Results for crystals that contain indium: density, Young's modulus and Poisson's ratio

For 9 crystals that contain indium, the density, Young's modulus and Poisson's ratio were calculated with SevenNet-l3i5 in SevenNet 0.13.0. The results are given in the following table.

```
crystal     structure  density (g/cm³)  Young's modulus (GPa)  Poisson's ratio
InPd        CsCl type           10.140                  21.55            0.469
Sc2GaInS6          Cm            3.474                  51.22            0.281
Al3GaInAs5         Cm            4.279                  75.78            0.290
In2CO            P3m1            6.359                  98.38            0.327
Nb6InSn         P-4m2            8.633                 112.89            0.381
In3WMo2O12       C2/m            6.632                 166.99            0.338
YSc2In2N5        Imm2            6.183                 228.75            0.273
ScInN2           Pmm2            6.314                 236.44            0.282
Al4InN5          R-3m            5.216                 333.19            0.286
```

The density ranges from 3.474 g/cm³ for Sc2GaInS6 to 10.140 g/cm³ for InPd. As a rule, though not without exceptions, the crystals with the higher Poisson's ratio are also those with the higher density.

The tendency is not followed by Al3GaInAs5 and YSc2In2N5. Here Al3GaInAs5 has the higher Poisson's ratio, 0.290 compared with 0.273, while its density of 4.279 g/cm³ is lower than the value of 6.183 g/cm³ for YSc2In2N5. Despite closely similar values of Poisson's ratio (0.281 for Sc2GaInS6, 0.282 for ScInN2), the density is 3.474 g/cm³ for Sc2GaInS6 and 6.314 g/cm³ for ScInN2.